This table holds calculated mean nearest-neighbour distance and density for 10 crystals of three elements. The method was PET-OMat-S, run in UPET 0.3.1. The mean atomic mass is not a calculated result. It follows directly from the formula.

\begin{tabular}{lrrr}
\hline
crystal & mean nearest-neighbour distance (Å) & mean atomic mass (u) & density (g/cm³) \\
\hline
Ga2FeTe4 (P-42m) & 2.629 & 100.8 & 5.377 \\
NaEuZn2 (P4/mmm) & 3.206 & 76.4 & 5.002 \\
Li2NdIn (Heusler) & 3.035 & 68.2 & 5.266 \\
Fe3CoB4 (Imm2) & 1.966 & 33.7 & 7.060 \\
Co2NiPt3 (C2/m) & 2.610 & 127.0 & 15.561 \\
KTlI2 (P4/mmm) & 3.735 & 124.3 & 5.138 \\
VGaCo2 (Heusler) & 2.496 & 59.6 & 8.277 \\
VAlO3 (R-3) & 1.912 & 25.2 & 4.291 \\
HfTiS4 (I-4m2) & 2.446 & 59.1 & 4.395 \\
TiV2C (Cmcm) & 2.219 & 40.4 & 5.779 \\
\hline
\end{tabular}

The mean nearest-neighbour distance ranges from 1.912 Å for VAlO3 to 3.735 Å for KTlI2. Crystals with a larger mean nearest-neighbour distance tend to have a higher mean atomic mass as well. The rule is not strict. NaEuZn2 and Co2NiPt3 break the pattern. With 3.206 Å against 2.610 Å, NaEuZn2 has the larger mean nearest-neighbour distance. Its mean atomic mass of 76.4 u is lower than the 127.0 u of Co2NiPt3.